The formation energy, band gap and mean nearest-neighbour distance of crystals that contain strontium from calculation

I ran r2SCAN+rVV10 calculations in the unnamed plane-wave code for 7 crystals that contain strontium, and the table gives their formation energy, band gap and mean nearest-neighbour distance. Mean atomic masses are taken from the formulas and are not calculated results.

| crystal | structure | formation energy (eV/atom) | mean atomic mass (u) | band gap (eV) | mean nearest-neighbour distance (Å) |
|---|---|---|---|---|---|
| Sr5Br8Cl2 | P4/n | −2.709 | 77 | 5.14 | 3.052 |
| BaSrSi4 | C222_1 | −0.455 | 56 | 0.00 | 2.700 |
| Sr3PbO4 | Amm2 | −2.595 | 67 | 2.21 | 2.452 |
| BaSrZrSnO6 | F-43m | −3.113 | 53 | 5.14 | 2.224 |
| SrCuSO | Cmcm | −1.602 | 50 | 0.00 | 2.142 |
| Sr3Nb2ZnO9 | P-3m1 | −3.063 | 44 | 3.24 | 2.128 |
| Sr2ZrTiO6 | I4/m | −3.582 | 41 | 3.13 | 2.101 |

Crystals with a larger mean nearest-neighbour distance mostly have a higher mean atomic mass as well. Against this trend, BaSrSi4 has a mean atomic mass of 56 u, which is lower than the 67 u of Sr3PbO4, although its mean nearest-neighbour distance of 2.700 Å is larger than the 2.452 Å of Sr3PbO4. Of the crystals in the table, Sr5Br8Cl2 has the largest mean nearest-neighbour distance, at 3.052 Å, and Sr2ZrTiO6 has the smallest mean nearest-neighbour distance, at 2.101 Å.